## Formation energies of crystals of space group P3m1 that contain carbon

The following table contains calculated formation energies for 12 crystals of space group P3m1 that contain carbon. The calculations used PBEsol as implemented in VASP 6.6.1. The column of mean atomic mass depends only on the formula of each crystal, not on the calculations.

| crystal | mean atomic mass (u) | formation energy (eV/atom) |
|---|---|---|
| Hf5NbAl2C4 | 90.6 | -0.8323 |
| Al2Ga2SiCO2 | 33.2 | -0.6075 |
| TiAl2W3C2 | 84.7 | -0.2741 |
| Ta3Nb5C8 | 69.0 | -0.2256 |
| HfTiSi4C6 | 34.2 | -0.1047 |
| TaSi5Ge2C4 | 42.9 | 0.1910 |
| NbAl2Si5C4 | 27.9 | 0.2257 |
| Si12SnC3 | 30.7 | 0.2803 |
| Si4SnC3 | 33.4 | 0.3767 |
| HfSiSnC | 84.3 | 0.3927 |
| TiTaSnC | 89.9 | 0.6048 |
| SiSn3C4 | 54.0 | 0.7632 |

The formation energy is highest for SiSn3C4, at 0.7632 eV/atom, and lowest for Hf5NbAl2C4, at -0.8323 eV/atom. No clear relation between the formation energy and the mean atomic mass is apparent in the table. The 5 crystals in the table that contain tin differ in mean formation energy from the others: 0.4835 eV/atom compared with -0.2325 eV/atom.